Each row gives one of 11 crystals of the NiAs type, with the Fermi velocity and lattice parameter a calculated with PBEsol in GPAW.

| crystal | mean Fermi velocity (×10⁵ m/s) | a (Å) |
|---|---|---|
| InSb | 8.977 | 4.163 |
| AgSb | 8.144 | 4.377 |
| CoSb | 5.171 | 3.823 |
| MoAs | 5.159 | 3.301 |
| NbC | 5.036 | 3.090 |
| LuS | 4.661 | 3.621 |
| ZrAs | 4.178 | 3.754 |
| LuTe | 4.108 | 3.992 |
| TaP | 3.844 | 3.262 |
| VS | 3.684 | 3.131 |
| CrN | 3.607 | 2.669 |

The lattice parameter a and the Fermi velocity mostly rise together across the table. One exception is LuTe. It has a larger lattice parameter a than MoAs, 3.992 Å against 3.301 Å, but a lower Fermi velocity, 4.108 ×10⁵ m/s against 5.159 ×10⁵ m/s.

A further exception: ZrAs has a larger lattice parameter a than NbC (3.754 Å against 3.090 Å), while the Fermi velocity of ZrAs (4.178 ×10⁵ m/s) is lower than that of NbC (5.036 ×10⁵ m/s). A mean lattice parameter a of 4.121 Å holds for the 3 crystals that contain antimony, and one of 3.353 Å for the others.